We report the calculated band gap and mean nearest-neighbour distance of 13 crystals that contain bismuth. All values come from PBEsol+D3 runs in SIESTA.

```
crystal	structure	band gap (eV)	mean nearest-neighbour distance (Å)
AlInBiP	P3m1	0.000	2.5134
AlGa3Bi2P2	Amm2	0.000	2.4901
Bi2Te2Se	R-3m	0.000	3.0567
KBiO3	R-3c	0.171	2.2418
KLiBi2O6	R32	0.194	2.1616
BiSbTeSe2	R3m	0.266	2.9128
LiBiO3	R-3c	0.440	1.9426
Al2BiSb	R3m	0.497	2.6893
CaMg2Bi2	P-3m1	0.519	2.9813
KBiO3	R-3	1.146	2.2434
AlBiO3	cubic perovskite	1.499	2.0325
BiSI	Pnma	1.536	2.8411
BiIO	Pnma	1.970	2.5551
```

No consistent trend connects the band gap with the mean nearest-neighbour distance here. With 3.0567 Å, Bi2Te2Se shows the largest mean nearest-neighbour distance. LiBiO3 shows the smallest, with 1.9426 Å.